Crystals that contain silver: density and volume per atom

Using PBE in VASP 6.6.1, we calculated the density and volume per atom of 7 crystals that contain silver, and the results are listed below. Unlike the other columns, the mean atomic mass comes straight from the formula rather than from the calculations.

| crystal | structure | mean atomic mass (u) | density (g/cm³) | volume per atom (Å³) |
|---|---|---|---|---|
| Ta3Ag | P6_3/mmc | 162.7 | 14.9 | 18.1 |
| Ag3Au | Cu3Au type | 130.1 | 12.1 | 17.8 |
| AgPtC2N2 | Immm | 59.2 | 6.7 | 14.6 |
| Ag3Sb2 | P-6m2 | 113.4 | 6.7 | 28.2 |
| Ag3Sb2 | P4/mmm | 113.4 | 6.5 | 28.8 |
| AgPbCl3 | Cmmm | 84.3 | 3.9 | 36.3 |
| KAg | WC type | 73.5 | 2.8 | 42.9 |

For volume per atom, the extremes are KAg (42.9 Å³), with the largest value, and AgPtC2N2 (14.6 Å³), with the smallest value. A higher density mostly comes with a smaller volume per atom in this table, though not in every case. Exceptions exist. For Ta3Ag, the density is 14.9 g/cm³ and the volume per atom 18.1 Å³, for AgPtC2N2 they are 6.7 g/cm³ and 14.6 Å³, so the density of Ta3Ag is higher while its volume per atom is larger. Ta3Ag has the larger volume per atom, yet it is denser than AgPtC2N2. Its atoms are heavier on average, 162.7 u compared with 59.2 u, and that fully accounts for the result, because density is mean atomic mass over volume per atom. PBE usually gives volumes slightly larger than measured, so densities come out slightly too low.